Calculated maximum atomic spin moment and density of states near the Fermi level of point defects in crystals that contain vanadium

For 7 point defects in crystals that contain vanadium, the table gives the maximum atomic spin moment and density of states near the Fermi level. These are calculated values, obtained with r2SCAN in VASP 6.6.1. The structures used here come from an earlier relaxation with PBE+D3(BJ).

| crystal | crystal structure | defect | max. spin moment of an atom (μB) | DOS within 0.4 eV of the Fermi level (states/eV per atom) |
|---|---|---|---|---|
| VMoSe2S2 | P3m1 | S-on-Se antisite (next to 3 Mo), cell of 24 atoms | 0.96 | 0.15 |
| VMoS4 | P-3m1 | 4.17% P | 0.97 | 0.20 |
| V2SeS3 | P3m1 | 16.7% Br | 1.00 | 0.30 |
| VMoSe3S | P3m1 | 16.7% P, −1% biaxial strain in the (0001) plane | 0.89 | 0.18 |
| VMoTe2S2 | P-6m2 | In-doped, cell of 24 atoms | 1.23 | 0.41 |
| VWSe4 | P-6m2 | V-on-W antisite, cell of 24 atoms | 1.10 | 0.27 |
| VSeS | P3m1 | 25% Br | 1.04 | 0.24 |

In this table, In-doped VMoTe2S2 has the highest density of states near the Fermi level, at 0.41 states/eV per atom, and the S-on-Se antisite in VMoSe2S2 the lowest, at 0.15 states/eV per atom. On the whole, a higher density of states near the Fermi level goes with a larger maximum atomic spin moment, but not in every case. The trend does not hold for V2SeS3 with 16.7% Br and the V-on-W antisite in VWSe4. With 0.30 states/eV per atom against 0.27 states/eV per atom, V2SeS3 with 16.7% Br has the higher density of states near the Fermi level, and still its maximum atomic spin moment, at 1.00 μB, is smaller than that of the V-on-W antisite in VWSe4, at 1.10 μB.